Transverse speed of sound, mean nearest-neighbour distance, density and shear modulus for a set of crystals of three elements

For 10 crystals of three elements, the table gives the transverse speed of sound, mean nearest-neighbour distance, density and shear modulus as calculated with MACE-MPA-0 in MACE.

| crystal | transverse speed of sound (km/s) | mean nearest-neighbour distance (Å) | density (g/cm³) | shear modulus (GPa) |
|---|---|---|---|---|
| Hf2GeN4 (P2_1/m) | 2.349 | 1.9528 | 7.81 | 43 |
| TiNbO4 (Pmn2_1) | 3.904 | 2.0040 | 4.93 | 75 |
| SrGeO3 (cubic perovskite) | 4.458 | 2.0865 | 6.04 | 120 |
| Ti2NbN3 (P-3m1) | 4.739 | 2.1246 | 6.41 | 144 |
| Ta5NbC3 (Cm) | 2.875 | 2.1854 | 13.68 | 113 |
| Zr5Hf3N8 (P3m1) | 3.913 | 2.2827 | 9.51 | 146 |
| ZnHgSe2 (P3m1) | 1.586 | 2.5498 | 6.48 | 16 |
| Al2CuRu (Cmme) | 2.993 | 2.5609 | 6.70 | 60 |
| In4AsP3 (P-43m) | 2.353 | 2.6022 | 4.76 | 26 |
| NaGa6Pd (P4/mmm) | 1.671 | 2.6607 | 5.71 | 16 |

The shear modulus and the transverse speed of sound tend to rise together. Compare Hf2GeN4 with In4AsP3: the shear modulus is 43 GPa and 26 GPa, so Hf2GeN4 has the higher shear modulus. The transverse speed of sound of Hf2GeN4 (2.349 km/s) is nevertheless lower than that of In4AsP3 (2.353 km/s). For the 3 crystals that contain nitrogen, the shear modulus averages 111 GPa, compared with 61 GPa for all others.